### Table of films that contain tellurium with band gap and ionisation energy

The table holds 12 films that contain tellurium. It lists their band gap and ionisation energy. GPAW 26.7.0 was used to compute these with r2SCAN. All structures had been relaxed with PBEsol before this step.

```json
[
  {"crystal": "CdTe(110)", "crystal structure": "–", "film": "9 Å, Te at the surface", "band gap (eV)": 1.9, "ionisation energy (eV)": 5.5},
  {"crystal": "Al2TeC(11-20)", "crystal structure": "R3m", "film": "7.2 Å", "band gap (eV)": 1.1, "ionisation energy (eV)": 4.8},
  {"crystal": "Cd4HgTe5(100)", "crystal structure": "Imm2", "film": "4.6 Å", "band gap (eV)": 2.2, "ionisation energy (eV)": 5.5},
  {"crystal": "ZnCd2Te2Se(11-20)", "crystal structure": "P3m1", "film": "8.8 Å", "band gap (eV)": 1.9, "ionisation energy (eV)": 5.6},
  {"crystal": "PbTe(110)", "crystal structure": "rock salt", "film": "9.1 Å", "band gap (eV)": 1.1, "ionisation energy (eV)": 4.8},
  {"crystal": "CdHgTeSe(11-20)", "crystal structure": "R3m", "film": "4.5 Å", "band gap (eV)": 1.8, "ionisation energy (eV)": 5.5},
  {"crystal": "CdSnTeSe(11-20)", "crystal structure": "R3m", "film": "6.4 Å", "band gap (eV)": 1.6, "ionisation energy (eV)": 5.0},
  {"crystal": "Zn2Cd2TeSe3(010)", "crystal structure": "Cm", "film": "6.3 Å", "band gap (eV)": 2.3, "ionisation energy (eV)": 5.8},
  {"crystal": "ZnTe(110)", "crystal structure": "zinc blende", "film": "17.2 Å", "band gap (eV)": 2.2, "ionisation energy (eV)": 5.4},
  {"crystal": "NaLiGa2Te4(100)", "crystal structure": "I-4", "film": "16.9 Å", "band gap (eV)": 1.8, "ionisation energy (eV)": 5.5},
  {"crystal": "SnPb2TeSe2(100)", "crystal structure": "Immm", "film": "4.3 Å", "band gap (eV)": 0.7, "ionisation energy (eV)": 4.2},
  {"crystal": "Cd2TeS(11-20)", "crystal structure": "P3m1", "film": "4.3 Å", "band gap (eV)": 2.7, "ionisation energy (eV)": 6.0}
]
```

The highest ionisation energy belongs to Cd2TeS(11-20), with 6.0 eV. The lowest belongs to SnPb2TeSe2(100), with 4.2 eV. The band gap mostly grows with the ionisation energy. A few crystals may break this pattern. CdHgTeSe(11-20) and ZnTe(110) go against this tendency. CdHgTeSe(11-20) has the higher ionisation energy, 5.5 eV against 5.4 eV. Yet its band gap is smaller, 1.8 eV against 2.2 eV. Split the table by whether the crystals contain cadmium. The 7 that do have a mean ionisation energy of 5.6 eV. The rest have 4.9 eV.